**The gap between filled and empty levels and maximum atomic spin moment of point defects in crystals that contain titanium**

Here are 8 point defects in crystals that contain titanium, each with its gap between filled and empty levels and maximum atomic spin moment. None of these numbers is measured. They come from optB88-vdW calculations that I ran in SIESTA. The atomic positions and cells had been relaxed with r2SCAN before I ran these calculations.

| crystal | crystal structure | defect | gap between filled and empty levels (eV) | max. spin moment of an atom (μB) |
|---|---|---|---|---|
| Y2Ti2O7 | Fd-3m | P-doped, cell of 44 atoms | 0.637 | 0.616 |
| TiVO3 | R3c | O vacancy, cell of 39 atoms | 0.287 | 2.187 |
| Ba4Zr2HfTiO12 | I4mm | 4.17% N | 0.242 | 0.736 |
| SrTiO3 | I4/mcm | Ba-doped, cell of 40 atoms | 0.036 | 0.269 |
| BaTiB2O6 | R-3 | Sb-doped, cell of 40 atoms | 0.028 | 0.255 |
| TiO2 | P4_2/mnm | Rh-doped, cell of 48 atoms | 0.000 | 0.503 |
| TiNiO3 | R-3 | Nb-doped, cell of 40 atoms | 0.000 | 1.474 |
| ZrTiPb2O6 | Pmm2 | 16.7% F | 0.000 | 0.832 |

Knowing the gap between filled and empty levels of a crystal in this table does not help much in guessing its maximum atomic spin moment. The largest maximum atomic spin moment in the table belongs to the O vacancy in TiVO3, at 2.187 μB, and the smallest to Sb-doped BaTiB2O6, at 0.255 μB.